## Calculated values: density, formation energy and mean nearest-neighbour distance of crystals that contain nitrogen

For 8 crystals that contain nitrogen, the density, formation energy and mean nearest-neighbour distance were computed with rev-vdW-DF2 using CP2K 2026.2, and the results are given in the table. As a quantity determined by the formula, the mean atomic mass is not among the calculated results.

```
crystal	structure	density (g/cm³)	formation energy (eV/atom)	mean nearest-neighbour distance (Å)	mean atomic mass (u)
Hf2Ru5N7	C2/m	11.1	-0.281	2.12	69
Al2InAsN2	I-4m2	4.7	-0.471	2.10	45
TiMoN2	P4/mmm	7.2	-1.144	2.14	43
Ge5SnN8	I-4	5.7	0.033	1.88	42
YScN2	P4/mmm	5.1	-2.014	2.35	40
B3AsN2	Imm2	4.5	-0.326	1.67	23
La2BiN	P4/nmm	7.4	-1.313	2.65	125
ZrTiN2	P4/mmm	6.4	-1.945	2.21	42
```

There is a general tendency for the mean atomic mass to be higher when the density is higher. The tendency does not hold for ZrTiN2 and Al2InAsN2: ZrTiN2 has the higher density of the two, 6.4 g/cm³ against 4.7 g/cm³, but its mean atomic mass, 42 u, is lower than that of Al2InAsN2, 45 u.

Despite heavier atoms, Al2InAsN2 is less dense than ZrTiN2. Its volume per atom of 16.1 Å³, compared with 10.9 Å³ for ZrTiN2, accounts for this, since density is mean atomic mass over volume per atom. At 11.1 g/cm³, Hf2Ru5N7 has the highest density in the table, and B3AsN2, at 4.5 g/cm³, has the lowest.